Calculated density and mean nearest-neighbour distance for crystals of three elements

For 9 crystals of three elements, the density and mean nearest-neighbour distance given below were obtained from MACE-MPA-0 calculations performed in MACE. Unlike the other quantities, the mean atomic mass is obtained from the formula rather than from the calculations.

```
crystal	structure	density (g/cm³)	mean atomic mass (u)	mean nearest-neighbour distance (Å)
GeB12C2	Cm	3.1	15.09	1.660
SrMg2Ag	P4/mmm	3.8	61.03	3.112
TiSi3O8	Cmmm	4.2	21.68	1.803
Ti2SiC	R-3m	4.3	33.96	2.265
ZnAl2O4	Pnma	4.5	26.19	1.868
CoPt3Si8	Pmmm	7.7	72.40	2.396
SmGa3Pd	I-4m2	8.2	93.19	2.650
Co2NiCu	R3m	8.9	60.03	2.471
AlCu6Ir	R-3m	9.9	75.06	2.513
```

The data show a tendency for the density to be higher in crystals whose mean atomic mass is higher. SrMg2Ag and ZnAl2O4 depart from this tendency. SrMg2Ag has the higher mean atomic mass (61.03 u against 26.19 u), yet its density (3.8 g/cm³) is lower than that of ZnAl2O4 (4.5 g/cm³). The volume per atom is 26.629 Å³ for SrMg2Ag and 9.622 Å³ for ZnAl2O4. This difference outweighs the heavier atoms of SrMg2Ag, which is why SrMg2Ag is the less dense crystal. The density of AlCu6Ir, 9.9 g/cm³, is the highest density in the set. At the other end lies GeB12C2, with 3.1 g/cm³.